Unnamed-code calculations at the PBEsol level supplied the surface energy and mean nearest-neighbour distance of the 11 films that contain bismuth collected here.

```
crystal          crystal structure    film  surface energy (J/m²)  mean nearest-neighbour distance (Å)
AgSnBi(11-20)                 R-3m   9.0 Å                   0.54                               2.8161
SnBi(001)                     Cmce  13.0 Å                   0.44                               3.0979
ThBi2(100)                  P4/nmm   9.0 Å                   0.96                               3.1783
La2BiTe(001)              I4_1/amd   9.7 Å                   0.50                               3.1681
YBi(110)                 rock salt   8.8 Å                   1.03                               3.0721
Sr2Ca2Bi2O(100)               Imm2  12.0 Å                   0.78                               2.7116
GaBi(110)              zinc blende   6.7 Å                   0.43                               2.7375
Al3BiAs2(100)                I-4m2   6.2 Å                   0.66                               2.5042
InBi(010)                     Immm  15.5 Å                   0.41                               3.0516
GaInBiAs(11-20)                R3m   6.6 Å                   0.48                               2.5653
Ti2TaBi(110)                P4/mmm   9.8 Å                   1.40                               2.7636
```

As far as this table goes, mean nearest-neighbour distance and surface energy appear unrelated. At the top stands Ti2TaBi(110), whose surface energy of 1.40 J/m² is the highest in the table. At the other end lies InBi(010), at 0.41 J/m².